Listed are 11 crystals of space group R-3m that contain oxygen with their formation energy and band gap, as calculated with PBE in Quantum ESPRESSO.

```
crystal      formation energy (eV/atom)  band gap (eV)
Mn3Fe3O8                         −1.330            0.0
MgCuO2                           −1.451            0.0
ZnCdCu8O10                       −0.508            0.0
Li3NbFe3O8                       −1.756            0.0
Mn3Co2O5                         −0.973            0.0
Li2NbFe3O8                       −1.749            0.0
Li2NbCo3O8                       −1.689            0.9
In4SiGe3O14                      −1.718            1.2
Mg6ZnO7                          −2.490            3.4
K2ZrB2O6                         −2.635            3.5
LiGaO2                           −1.949            3.8
```

A larger band gap tends to go with a lower formation energy. Although the band gap of Li2NbCo3O8 is larger than that of Li3NbFe3O8 (0.9 eV against 0.0 eV), its formation energy is higher (−1.689 eV/atom against −1.756 eV/atom). The highest formation energy, −0.508 eV/atom, belongs to ZnCdCu8O10, the lowest, −2.635 eV/atom, to K2ZrB2O6.